# Calculated minimum direct gap and mean nearest-neighbour distance for films with (11-20) faces

Below are minimum direct gap and mean nearest-neighbour distance of 16 films with (11-20) faces. They come from PBE calculations run in Quantum ESPRESSO.

| crystal | crystal structure | film | minimum direct gap (eV) | mean nearest-neighbour distance (Å) |
|---|---|---|---|---|
| BaSrF4(11-20) | R-3m | 4.3 Å | 5.723 | 2.45 |
| CsK3Cl4(11-20) | R-3m | 4.6 Å | 4.520 | 3.04 |
| YScO3(11-20) | P3m1 | 7.1 Å | 3.124 | 2.07 |
| AlN(11-20) | wurtzite | 7.8 Å | 2.687 | 1.85 |
| ZnS(11-20) | R3m | 5.8 Å | 2.592 | 2.29 |
| AlGa2In2P5(11-20) | R3m | 4.0 Å | 2.055 | 2.37 |
| Sc2Al5N7(11-20) | – | 11 Å, Sc at the surface | 2.031 | 1.92 |
| GaInAsP(11-20) | P3m1 | 4.1 Å | 1.924 | 2.40 |
| SnPb2Se2S(11-20) | P3m1 | 4.3 Å | 1.561 | 2.74 |
| Cs6IClO2(11-20) | P-6m2 | 16.2 Å | 1.250 | 3.01 |
| ZnSnO3(11-20) | R3c | 5.4 Å | 1.166 | 1.98 |
| Y2ScInN4(11-20) | R-3m | 6.8 Å | 1.032 | 2.16 |
| InAlN2(11-20) | P3m1 | 8.3 Å | 0.933 | 1.93 |
| AlGaInP3(11-20) | P3m1 | 6.0 Å | 0.763 | 2.39 |
| ZnCdBrN(11-20) | R3m | 6.9 Å | 0.628 | 2.14 |
| InN(11-20) | wurtzite | 9.0 Å | 0.407 | 2.13 |

Between the mean nearest-neighbour distance and the minimum direct gap, this table shows no clear connection. CsK3Cl4(11-20) and Cs6IClO2(11-20) have nearly the same mean nearest-neighbour distance, 3.04 Å and 3.01 Å. Their minimum direct gap differs clearly: 4.520 eV against 1.250 eV.